The table below lists the ionisation energy and band gap of 8 films with (001) faces. I calculate all values with r2SCAN in VASP. The structures come from an earlier relaxation with PBEsol, not with the method used here.

| crystal | crystal structure | film | ionisation energy (eV) | band gap (eV) |
|---|---|---|---|---|
| ScN(001) | rock salt | 8.9 Å | 3.635 | 0.394 |
| ZnO(001) | rock salt | 12.8 Å | 5.258 | 1.386 |
| Si(001) | diamond | 8.2 Å, H-capped | 5.319 | 1.713 |
| NiWO4(001) | P2/c | 4.9 Å | 7.227 | 1.901 |
| TiO2(001) | rutile | 7.4 Å | 5.948 | 1.928 |
| MgS(001) | rock salt | 15.5 Å | 5.718 | 3.468 |
| HfO2(001) | rutile | 8.0 Å | 5.452 | 3.803 |
| ZrGeO4(001) | I4_1/a | 10.5 Å | 7.899 | 4.449 |

The band gap ranges from 0.394 eV for ScN(001) up to 4.449 eV for ZrGeO4(001). As a rule, though not a strict one, a crystal with a larger band gap also has a higher ionisation energy. HfO2(001) and NiWO4(001) go against this: HfO2(001) has the larger band gap (3.803 eV against 1.901 eV), yet its ionisation energy is lower, 5.452 eV against 7.227 eV.